For 12 silver-doped crystals, the table reports the density of states near the Fermi level, substitution energy and change in volume per atom. These are calculated values: VASP 6.6.1 was used with PBE throughout.

| crystal | crystal structure | defect | DOS within 0.4 eV of the Fermi level (states/eV per atom) | substitution energy (eV) | change in volume (%) |
|---|---|---|---|---|---|
| CoSi2 | fluorite | Ag-doped, cell of 24 atoms | 0.30 | 2.9 | 3.97 |
| ZnAl4Cu | I422 | Ag-doped, cell of 24 atoms | 0.27 | 0.5 | 2.46 |
| MgCu2 | cubic Laves | Ag-doped, cell of 24 atoms | 0.38 | 0.2 | 2.23 |
| GaCuTe2 | R-3m | Ag-doped, cell of 28 atoms | 0.55 | −0.1 | 1.35 |
| Li3Au | Fm-3m | Ag-doped, cell of 32 atoms | 0.34 | 1.0 | 0.88 |
| Mg4P2Se | P4/mmm | Ag-doped, cell of 28 atoms | 0.41 | 1.4 | 0.83 |
| PtSb | NiAs type | Ag-doped, cell of 32 atoms | 0.49 | 1.0 | 0.73 |
| IrRu | R-3m | Ag-doped, cell of 32 atoms | 1.01 | 1.9 | 0.58 |
| MgVAs2 | P6_3/mmc | Ag-doped, cell of 32 atoms | 0.43 | 1.7 | 0.53 |
| LiPt7 | Fm-3m | Ag-doped, cell of 32 atoms | 1.01 | 0.5 | 0.44 |
| Al | fcc | Ag-doped, cell of 36 atoms | 0.40 | 0.1 | 0.23 |
| YMg | CsCl type | Ag-doped, cell of 32 atoms | 1.04 | 0.5 | −1.62 |

There is a tendency, with some exceptions, for the density of states near the Fermi level to be lower in crystals where the change in volume per atom is larger. Ag-doped GaCuTe2 and Ag-doped Al go against this tendency. The change in volume per atom of Ag-doped GaCuTe2 (1.35 %) is larger than that of Ag-doped Al (0.23 %), yet its density of states near the Fermi level (0.55 states/eV per atom) is higher than the density of states near the Fermi level of Ag-doped Al (0.40 states/eV per atom). Of all crystals in the table, Ag-doped YMg has the highest density of states near the Fermi level (1.04 states/eV per atom) and Ag-doped ZnAl4Cu the lowest (0.27 states/eV per atom). The defects are neutral, and their energies are for atoms exchanged with the pure elements.